Each of the 9 crystals of space group Pm-3m in the table has been treated with PBE+U in VASP 6.6.1, and the lattice parameter a and net spin moment per atom given there are the results of these calculations.

```
crystal     a (Å)  net moment per atom (μB)
Ba8EuB6N12   8.00                      0.26
EuGa3Os      6.57                      0.46
GdGa3Os      6.48                      0.47
GdRuSi3      6.28                      0.47
GdGa3Ru      6.47                      0.47
GdAl3Ru      6.47                      0.47
EuZnGa3      6.77                      0.47
EuGa3Ni      6.52                      0.47
GdPtSn3      7.11                      1.46
```

At the upper end of the lattice parameter a values stands Ba8EuB6N12 with 8.00 Å. The lower end is held by GdRuSi3, with 6.28 Å. Ordering the crystals by net spin moment per atom does not bring any clear order into their values of lattice parameter a. A mean lattice parameter a of 6.41 Å holds for the 3 crystals that contain ruthenium, and one of 6.91 Å for all other entries.